This table lists the ionisation energy and band gap of 18 films that contain oxygen, calculated with HSE06 in VASP. The structures used here come from an earlier relaxation with r2SCAN.

```
crystal,crystal structure,film,ionisation energy (eV),band gap (eV)
HfSiO4(100),P-42_1m,9.0 Å,8.57,6.380
ThGeO4(001),I4_1/a,5.7 Å,7.70,5.370
TaInO4(010),P2/c,11.6 Å,8.09,4.757
ZnSiO3(11-20),R3m,9.4 Å,7.98,4.587
ScNbO4(001),P2/c,10.1 Å,7.74,4.578
HfTiO4(010),P2_12_12,5.1 Å,7.75,4.537
Sr2ZrTiO6(100),I4/m,8.4 Å,7.01,4.490
Y2HfO5(001),Cmcm,16.1 Å,5.39,4.211
ZrTiO4(001),C2/m,14.4 Å,7.26,4.157
PbHBrO(100),Pnma,7.3 Å,7.18,3.892
LaLuO3(11-20),P3m1,7.5 Å,5.09,3.863
ThSO(100),P4/nmm,5.9 Å,5.87,3.506
ZnCdO2(11-20),R3m,5.1 Å,6.54,2.361
Cu2O(311),Pn-3m,5.1 Å,6.09,2.033
LaCuSeO(100),P4/nmm,6.0 Å,3.88,1.855
La2ZnNiO6(11-20),R-3,11.0 Å,7.14,1.832
Ag2O(111),Pn-3m,10.9 Å,5.74,1.446
AuO(110),P2_1/c,7.8 Å,7.11,0.728
```

At 8.57 eV, the ionisation energy of HfSiO4(100) is the highest ionisation energy here. The lowest ionisation energy is that of LaCuSeO(100), at 3.88 eV. Crystals with a larger band gap tend to have a higher ionisation energy as well. Y2HfO5(001) doesn't follow this tendency: its band gap is larger than that of La2ZnNiO6(11-20) (4.211 eV against 1.832 eV), yet its ionisation energy is lower (5.39 eV against 7.14 eV). The mean ionisation energy is 5.37 eV across the 3 crystals that contain lanthanum, compared with 7.07 eV across the others.